Crystals of space group Cmmm that contain oxygen: minimum optical phonon frequency and lattice parameter b

Each row holds one of 6 crystals of space group Cmmm that contain oxygen, together with its minimum optical phonon frequency and lattice parameter b. The values come from PET-OMat-S+D3(BJ) calculations run in UPET 0.3.1.

\begin{tabular}{lrr}
\hline
crystal & min. optical phonon at Γ (cm⁻¹) & b (Å) \\
\hline
TiSiO4 & 112.26 & 6.31 \\
HfSnO4 & 59.75 & 6.86 \\
HfSiO4 & 135.27 & 6.52 \\
ZrSiO4 & 121.46 & 6.57 \\
GeSnO4 & 87.73 & 6.60 \\
SiGeO4 & 146.85 & 6.16 \\
\hline
\end{tabular}

Sorting by minimum optical phonon frequency brings out a trend: the lattice parameter b is mostly smaller where the minimum optical phonon frequency is higher, even if not in every case. For HfSiO4 and TiSiO4 the tendency is reversed: minimum optical phonon frequency 135.27 cm⁻¹ against 112.26 cm⁻¹, lattice parameter b 6.52 Å against 6.31 Å, so HfSiO4 has the higher minimum optical phonon frequency but the larger lattice parameter b. The minimum optical phonon frequency increases steadily down the group: TiSiO4 112.26 cm⁻¹, ZrSiO4 121.46 cm⁻¹, HfSiO4 135.27 cm⁻¹.